The table lists maximum zone-centre phonon frequency without LO shift and minimum direct gap for 10 crystals of space group P-3m1. We compute every value with PBE, running Quantum ESPRESSO.

| crystal | max. phonon at Γ, no LO shift (cm⁻¹) | minimum direct gap (eV) |
|---|---|---|
| HfAl2CdO6 | 919.71 | 1.83 |
| CsLi3O2 | 849.16 | 2.14 |
| Li2HfN2 | 630.33 | 2.71 |
| Sr2Li2Mg2O5 | 615.15 | 3.67 |
| CaZn2N2 | 428.75 | 0.63 |
| CsLiI2 | 209.38 | 3.51 |
| Na3I2Br | 174.40 | 3.36 |
| CsNaI2 | 129.71 | 3.54 |
| CsKI2 | 105.32 | 3.77 |
| Cs3BrCl2 | 94.17 | 4.74 |

Cs3BrCl2 has the largest minimum direct gap in the table, 4.74 eV, and CaZn2N2 has the smallest, 0.63 eV. Minimum direct gap and maximum zone-centre phonon frequency without LO shift tend to pull in opposite directions here: a larger minimum direct gap usually comes with a lower maximum zone-centre phonon frequency without LO shift.

Take Sr2Li2Mg2O5 and Na3I2Br. The minimum direct gap of Sr2Li2Mg2O5 is larger, 3.67 eV against 3.36 eV, but its maximum zone-centre phonon frequency without LO shift, 615.15 cm⁻¹, is higher than that of Na3I2Br, 174.40 cm⁻¹. The 5 crystals that contain caesium have a mean minimum direct gap of 3.54 eV, and the others have one of 2.44 eV.